Using VASP, the density and lattice parameter c of 6 crystals of the NiAs type that contain nitrogen were calculated with RPBE. The results are tabulated below.

| crystal | density (g/cm³) | c (Å) |
|---|---|---|
| GaN | 6.8 | 5.1389 |
| HfN | 13.4 | 5.4698 |
| TaN | 14.6 | 5.9483 |
| TiN | 5.2 | 5.1606 |
| CrN | 6.6 | 5.1646 |
| MoN | 8.9 | 5.7140 |

Where the lattice parameter c is larger, the density is usually higher too. Not all crystals follow this pattern. For TiN, the lattice parameter c is 5.1606 Å and thus larger than the 5.1389 Å of GaN, while the density of TiN (5.2 g/cm³) is lower than that of GaN (6.8 g/cm³). The density ranges from 5.2 g/cm³ for TiN to 14.6 g/cm³ for TaN.